We calculated the electron affinity, mean nearest-neighbour distance and band gap of 10 films that contain phosphorus with r2SCAN as implemented in the unnamed code, and the values are collected in the table.

| crystal | crystal structure | film | electron affinity (eV) | mean nearest-neighbour distance (Å) | band gap (eV) |
|---|---|---|---|---|---|
| Al2In2P3N(11-20) | P3m1 | 3.8 Å | 3.4 | 2.20 | 2.379 |
| GaInP2(110) | Pmn2_1 | 10.7 Å | 3.2 | 2.40 | 1.586 |
| Cd2SiSnP4(100) | I-4 | 14.4 Å | 3.9 | 2.36 | 1.196 |
| Sr2ZnBiP(010) | P2_1/m | 8.9 Å | 3.0 | 2.59 | 1.089 |
| In5AsP3N(010) | Imm2 | 4.1 Å | 4.4 | 2.38 | 0.745 |
| Al2Ga2AsP3(010) | Cm | 5.9 Å | 5.0 | 2.35 | 0.729 |
| Al6As5P(010) | Cm | 6.0 Å | 5.0 | 2.41 | 0.715 |
| Ga2AsP(11-20) | R3m | 5.9 Å | 4.9 | 2.36 | 0.587 |
| In6PN5(10-10) | P31m | 16.4 Å | 4.6 | 2.17 | 0.457 |
| NiAsP(010) | Pca2_1 | 5.6 Å | 4.7 | 2.22 | 0.167 |

Of the crystals in the table, Al2In2P3N(11-20) had the largest band gap (2.379 eV) and NiAsP(010) the smallest band gap (0.167 eV). A tendency was seen for the electron affinity to be smaller in crystals with a larger band gap. For Al2Ga2AsP3(010) and In6PN5(10-10), the relation was reversed: Al2Ga2AsP3(010) had the larger band gap (0.729 eV, compared with 0.457 eV), yet its electron affinity (5.0 eV) was larger than that of In6PN5(10-10) (4.6 eV). The 5 crystals that contain arsenic had a mean band gap of 0.589 eV, compared with 1.341 eV for the remainder.